**Data brief: Fermi velocity and density of states near the Fermi level of crystals of space group R3m**

Below are Fermi velocity and density of states near the Fermi level of 9 crystals of space group R3m. None of the values is measured. They were computed in SIESTA 5.4.2 with LDA. Structure relaxation used a different method: PBE+D3(BJ). The formula determines the mean atomic mass. No calculation was involved.

```
crystal   mean atomic mass (u)  mean Fermi velocity (×10⁵ m/s)  DOS within 0.2 eV of the Fermi level (states/eV per atom)
BeSiTeC                  44.18                            6.00                                                       0.18
NiPtSe2                 102.93                            5.62                                                       0.58
Ni2TeS                   69.26                            4.96                                                       0.60
ZnSiCS                   34.38                            3.49                                                       0.23
TaSe2                   112.96                            2.72                                                       0.81
NbSe2                    83.62                            2.57                                                       0.89
ScCuAsCl                 54.72                            2.34                                                       0.92
NbSeS                    67.98                            2.30                                                       0.90
TaAsBr                  111.93                            2.08                                                       0.97
```

No crystal here exceeds BeSiTeC in Fermi velocity, at 6.00 ×10⁵ m/s. None falls below TaAsBr, at 2.08 ×10⁵ m/s. The trend is negative. A higher Fermi velocity usually comes with a lower density of states near the Fermi level. Compare NiPtSe2 with ZnSiCS. The Fermi velocity of NiPtSe2 is higher, at 5.62 ×10⁵ m/s against 3.49 ×10⁵ m/s. The density of states near the Fermi level of NiPtSe2 is higher, at 0.58 states/eV per atom against 0.23 states/eV per atom. This breaks the trend.